## Density, formation energy and mean nearest-neighbour distance for a set of crystals that contain copper

Listed: density, formation energy and mean nearest-neighbour distance of 10 crystals that contain copper, computed with PET-OMat-S in UPET 0.3.1.

```json
[
  {"crystal": "Ni3Cu3Ir2 (P2/c)", "density (g/cm³)": 12.600, "formation energy (eV/atom)": 0.08, "mean nearest-neighbour distance (Å)": 2.52},
  {"crystal": "Ti3Cu7Mo3 (R3m)", "density (g/cm³)": 8.158, "formation energy (eV/atom)": 0.06, "mean nearest-neighbour distance (Å)": 2.50},
  {"crystal": "Cu4AgPt (Cm)", "density (g/cm³)": 11.403, "formation energy (eV/atom)": -0.02, "mean nearest-neighbour distance (Å)": 2.57},
  {"crystal": "CuAuSn8 (C222)", "density (g/cm³)": 7.860, "formation energy (eV/atom)": -0.04, "mean nearest-neighbour distance (Å)": 2.82},
  {"crystal": "Cu3Pd (Pmmm)", "density (g/cm³)": 9.667, "formation energy (eV/atom)": -0.08, "mean nearest-neighbour distance (Å)": 2.56},
  {"crystal": "Cu3PtSn4 (P2/m)", "density (g/cm³)": 9.012, "formation energy (eV/atom)": -0.17, "mean nearest-neighbour distance (Å)": 2.65},
  {"crystal": "SrGaCu2 (R-3m)", "density (g/cm³)": 5.571, "formation energy (eV/atom)": -0.26, "mean nearest-neighbour distance (Å)": 2.64},
  {"crystal": "CuPdSn2 (P-3m1)", "density (g/cm³)": 8.440, "formation energy (eV/atom)": -0.27, "mean nearest-neighbour distance (Å)": 2.70},
  {"crystal": "Al4CuPt (Cmmm)", "density (g/cm³)": 5.949, "formation energy (eV/atom)": -0.34, "mean nearest-neighbour distance (Å)": 2.54},
  {"crystal": "Ca2GaCuSe4 (I-42m)", "density (g/cm³)": 3.825, "formation energy (eV/atom)": -1.04, "mean nearest-neighbour distance (Å)": 2.57}
]
```

A higher density mostly goes with a higher formation energy here. The trend is not followed by Cu3Pd and Ti3Cu7Mo3. The density of Cu3Pd is higher (9.667 g/cm³, against 8.158 g/cm³ for Ti3Cu7Mo3), while the formation energy of Cu3Pd, at −0.08 eV/atom, is lower than the 0.06 eV/atom of Ti3Cu7Mo3. The tendency is also broken by Cu3PtSn4 and CuAuSn8. The density of Cu3PtSn4 is higher than that of CuAuSn8 (9.012 g/cm³ compared with 7.860 g/cm³), yet Cu3PtSn4 shows a lower formation energy (−0.17 eV/atom compared with −0.04 eV/atom). Of all entries, Ni3Cu3Ir2 has the highest formation energy (0.08 eV/atom) and Ca2GaCuSe4 the lowest (−1.04 eV/atom).